The table lists density, electronic permittivity, minimum direct gap and effective hole mass for 11 crystals that contain zinc, calculated with r2SCAN in the unnamed plane-wave code.

```
crystal        structure  density (g/cm³)  electronic relative permittivity  minimum direct gap (eV)  hole mass (mₑ)
Zn2AlAgTe4         I-42m              5.4                               7.8                      1.6           0.294
Zn2TeSe            P-4m2              5.5                               7.2                      1.6           0.259
Zn3PbS4             P3m1              4.9                               6.2                      1.5           0.575
ZnAlGaSe4            I-4              4.7                               6.1                      2.5           0.404
Zn2BeSe2S           P3m1              4.6                               5.8                      2.5           0.359
Zn4CdSe2S3           R3m              4.8                               5.8                      1.8           0.416
Mg2Zn2CdSe5         Imm2              4.5                               5.4                      2.0           0.477
ZnS          zinc blende              4.1                               5.4                      2.7           0.398
Mg3ZnSe4           P-43m              3.7                               4.7                      2.8           0.489
Mg2ZnC3N6           C2/m              3.0                               3.6                      3.7           0.998
ZnCO3               R-3c              4.5                               3.2                      5.3           1.680
```

- In effective hole mass, the table spans from Zn2TeSe, at 0.259 mₑ, up to ZnCO3, at 1.680 mₑ.
- In most pairs of crystals, the one with the higher electronic permittivity has the smaller effective hole mass.
- The tendency does not hold for Zn3PbS4 and ZnS. Although the electronic permittivity of Zn3PbS4 is higher (6.2 compared with 5.4), its effective hole mass of 0.575 mₑ is larger than the 0.398 mₑ of ZnS.
- Separating the table into crystals that contain selenium and those that do not gives mean effective hole masses of 0.401 mₑ for the 6 in the first group and 0.789 mₑ for the rest.

These results do not tell us whether all of the crystals can be made. Some of them exist only on paper.